## The maximum shift of a host atom, defect formation energy and outward shift of the neighbours of point defects in crystals that contain gallium

Below are calculated values for 10 point defects in crystals that contain gallium. The table gives the maximum shift of a host atom, defect formation energy and outward shift of the neighbours, computed with PBEsol in VASP.

| crystal | crystal structure | defect | max. shift of a host atom (Å) | defect formation energy (eV) | mean outward shift of neighbours (Å) |
|---|---|---|---|---|---|
| AlGa7P8 | P3m1 | Al-on-Ga antisite (site 6 of 7), cell of 48 atoms | 0.01 | −0.34 | 0.006 |
| GaSb | wurtzite | Ga vacancy, cell of 35 atoms | 0.42 | 1.56 | −0.316 |
| GaInAsP | I2_12_12_1 | As vacancy, cell of 31 atoms | 0.45 | 2.64 | −0.226 |
| ZnGaTlO4 | R3m | O vacancy (next to 1 Zn), cell of 27 atoms | 0.68 | 2.46 | 0.179 |
| GaIn2Sb3 | P3m1 | In vacancy (site 2 of 2), cell of 23 atoms | 0.53 | 2.05 | −0.467 |
| ScAlGa3InN6 | R3 | N vacancy (next to 3 Ga and 1 Sc), cell of 23 atoms | 0.22 | 3.30 | −0.091 |
| GaAlP2 | R3m | Ga-on-P antisite (next to 3 Al and 1 Ga), cell of 28 atoms | 0.12 | 3.49 | 0.102 |
| Al5GaN6 | P3m1 | Al vacancy (site 1 of 5), cell of 47 atoms | 0.23 | 9.26 | 0.221 |
| Al4GaP5 | Imm2 | Ga-on-P antisite (next to 4 Al), cell of 30 atoms | 0.13 | 3.69 | 0.103 |
| AlGa2InO6 | R3 | In-on-Al antisite, cell of 40 atoms | 0.23 | 4.21 | 0.168 |

In general, a higher defect formation energy goes with a larger outward shift of the neighbours. The Ga-on-P antisite in GaAlP2 and the O vacancy in ZnGaTlO4 break the tendency. With 3.49 eV, the Ga-on-P antisite in GaAlP2 has a higher defect formation energy than the O vacancy in ZnGaTlO4, which has 2.46 eV. Yet the outward shift of the neighbours of the Ga-on-P antisite in GaAlP2, 0.102 Å, is smaller than that of the O vacancy in ZnGaTlO4, 0.179 Å. The largest outward shift of the neighbours belongs to the Al vacancy in Al5GaN6, at 0.221 Å. The smallest belongs to the In vacancy in GaIn2Sb3, at −0.467 Å. The mean outward shift of the neighbours is 0.085 Å for the 6 crystals that contain aluminium, and −0.208 Å for the others. All defects here are neutral. The energies refer to exchange of atoms with the pure elements.